The Debye temperature, elastic constant C13 and mean nearest-neighbour distance of crystals of space group P-62m that contain nickel

In the following table you will find 15 crystals of space group P-62m that contain nickel together with their Debye temperature, elastic constant C13 and mean nearest-neighbour distance. All of these numbers were calculated with PET-OMat-S in UPET.

```
crystal	elastic Debye temperature (K)	C13 (GPa)	mean nearest-neighbour distance (Å)
Ni6Si2C	511.1	191.57	2.19
NiReP	410.9	161.57	2.26
NiIrSi	356.2	198.63	2.32
VNiSi	569.6	145.34	2.36
GaNi6Si2	459.6	146.91	2.37
TiNiSi	551.3	133.40	2.42
NiRuSi	401.6	170.84	2.43
ZrHfAl2Ni2	367.7	118.92	2.57
NiRu2	458.7	173.36	2.59
Ta6NiGe2	312.2	151.88	2.62
Sc3Al3Ga2Ni	500.5	64.70	2.63
Zr3Ta3NiGe2	331.7	114.14	2.69
LiLaNi	221.0	39.01	2.79
LaNiAg	205.6	64.14	2.82
ThNiPb	186.8	74.53	2.89
```

Of all the crystals here, ThNiPb has the largest mean nearest-neighbour distance (2.89 Å), while Ni6Si2C has the smallest (2.19 Å). On the whole, the mean nearest-neighbour distance is smaller where the elastic constant C13 is higher, though not in every case. The tendency does not hold for NiRu2 and VNiSi. The elastic constant C13 of NiRu2 is 173.36 GPa and that of VNiSi is 145.34 GPa, but the mean nearest-neighbour distance of NiRu2, 2.59 Å, is larger than the 2.36 Å of VNiSi.